Formation energy and lattice parameter b across crystals of space group P2_12_12 that contain oxygen

The numbers below are calculated, not measured: formation energy and lattice parameter b for 8 crystals of space group P2_12_12 that contain oxygen, obtained with PBE+U in VASP 6.6.1.

```
crystal     formation energy (eV/atom)  b (Å)
NiGe2Pb2O7                      -1.778  8.509
Na2CrGeO5                       -2.061  6.818
Rb2V2NiO7                       -2.225  8.788
Sr2NiGe2O7                      -2.472  8.402
K2NiP2O7                        -2.492  8.200
K2Ti2MnO7                       -2.673  8.760
Ba2NiSi2O7                      -3.048  8.395
La2Mn2SiO7                      -3.114  7.960
```

Of all the entries, La2Mn2SiO7 has the lowest formation energy (-3.114 eV/atom), while NiGe2Pb2O7 has the highest (-1.778 eV/atom). In this table I can't see any clear relation between formation energy and lattice parameter b. Averaged over the 3 crystals that contain germanium, the formation energy comes to -2.104 eV/atom, compared with -2.710 eV/atom for the remaining ones.